## Elastic constant C11, density and elastic constant C13 computed for crystals of space group P-4m2 that contain oxygen

SevenNet 0.13.0 was used to calculate the elastic constant C11, density and elastic constant C13 of 7 crystals of space group P-4m2 that contain oxygen with SevenNet-l3i5, and the results were entered in the table.

<table>
<tr><th>crystal</th><th>C11 (GPa)</th><th>density (g/cm³)</th><th>C13 (GPa)</th></tr>
<tr><td>TiNbO4</td><td>275</td><td>5.35</td><td>70.0</td></tr>
<tr><td>CdCuO2</td><td>212</td><td>7.04</td><td>53.0</td></tr>
<tr><td>Lu2O3</td><td>211</td><td>8.98</td><td>60.2</td></tr>
<tr><td>Zn5CuO6</td><td>189</td><td>5.47</td><td>120.6</td></tr>
<tr><td>Gd2O3</td><td>187</td><td>7.24</td><td>59.2</td></tr>
<tr><td>La2O3</td><td>163</td><td>5.75</td><td>60.7</td></tr>
<tr><td>ZnCuO2</td><td>162</td><td>5.52</td><td>121.5</td></tr>
</table>

The highest density was calculated for Lu2O3, at 8.98 g/cm³, and the lowest density for TiNbO4, at 5.35 g/cm³. The crystals with the higher elastic constant C13 generally had the lower density.

The tendency did not hold for Lu2O3 and CdCuO2. With a higher elastic constant C13 (60.2 GPa against 53.0 GPa), Lu2O3 nevertheless had the higher density of the two (8.98 g/cm³ against 7.04 g/cm³). With an elastic constant C13 of 60.2 GPa, Lu2O3 was close to La2O3 (60.7 GPa), but its density of 8.98 g/cm³ differed clearly from the 5.75 g/cm³ of La2O3.